### Calculated mean nearest-neighbour distances of crystals of four elements

Table 1 gives calculated values of mean nearest-neighbour distances for 11 crystals of four elements. The calculations used MACE-MPA-0 and were run in MACE. The mean atomic mass requires no calculation beyond the formula of each crystal.

```
crystal     structure  mean nearest-neighbour distance (Å)  mean atomic mass (u)
Al3In2CuO8         Cm                                1.903                    36
TaNbV2O10          Pm                                1.811                    38
SrCaNb2O6       Fm-3m                                2.197                    41
CdCuGeO4       Pmc2_1                                2.007                    45
HfSiSn2O8        Cmm2                                1.919                    48
Li2TaNbS6          R3                                2.368                    48
LiOsSn2O6       Fm-3m                                2.104                    53
GaIn2SbN4        P3m1                                2.122                    60
AlIn2AsP2          Cm                                2.487                    66
CsYCdN2          P222                                2.531                    72
Ga2Tl2Te3S       Cmcm                                2.737                   120
```

Ga2Tl2Te3S shows the largest mean nearest-neighbour distance in the table, with 2.737 Å. TaNbV2O10 lies at the other end, with 1.811 Å. The data show a tendency for the mean nearest-neighbour distance and the mean atomic mass to move together. A crystal with a larger mean nearest-neighbour distance mostly has a higher mean atomic mass. A counterexample is found in SrCaNb2O6 and HfSiSn2O8. With 2.197 Å against 1.919 Å, SrCaNb2O6 has the larger mean nearest-neighbour distance. With 41 u against 48 u, its mean atomic mass is still lower than that of HfSiSn2O8.